Calculated values: Poisson's ratio and volume per atom of crystals that contain lithium

The table lists the Poisson's ratio and volume per atom of 16 crystals that contain lithium, calculated with PET-OMat-S in UPET 0.3.1.

```
crystal              Poisson's ratio  volume per atom (Å³)
Li3TaTe2Se2 (Cmm2)            0.2754                33.871
NaLiGa2Se4 (C222_1)           0.3299                26.991
CaLiAlAs2 (Pmmm)              0.3442                26.944
Li2MgBi (P4/mmm)              0.1949                21.220
Li4Zr3Ti (I4mm)               0.2498                21.131
LiBePS4 (I-4)                 0.2612                19.493
Li4Se3S (P3m1)                0.3140                18.689
Li5HfP3 (C2/c)                0.2214                17.581
LiIn2Rh (Heusler)             0.3382                17.371
NaLi5S3 (Imm2)                0.2849                16.946
Li2NiAs2 (Cmcm)               0.2678                16.665
LiZnFe2As2 (Pmma)             0.2913                14.431
LiNiP (Pnma)                  0.2770                12.433
LiFe3Co3SiGe3 (R3m)           0.2844                12.319
Li2FeSiO4 (I-42m)             0.0358                10.676
Li2MnCo3O8 (R3m)              0.2837                 9.783
```

The Poisson's ratio ranges from 0.0358 for Li2FeSiO4 to 0.3442 for CaLiAlAs2. Across the table, the volume per atom and the Poisson's ratio vary without a recognizable connection. The 3 crystals that contain iron have a mean Poisson's ratio of 0.2038. For the others, the mean is 0.2802.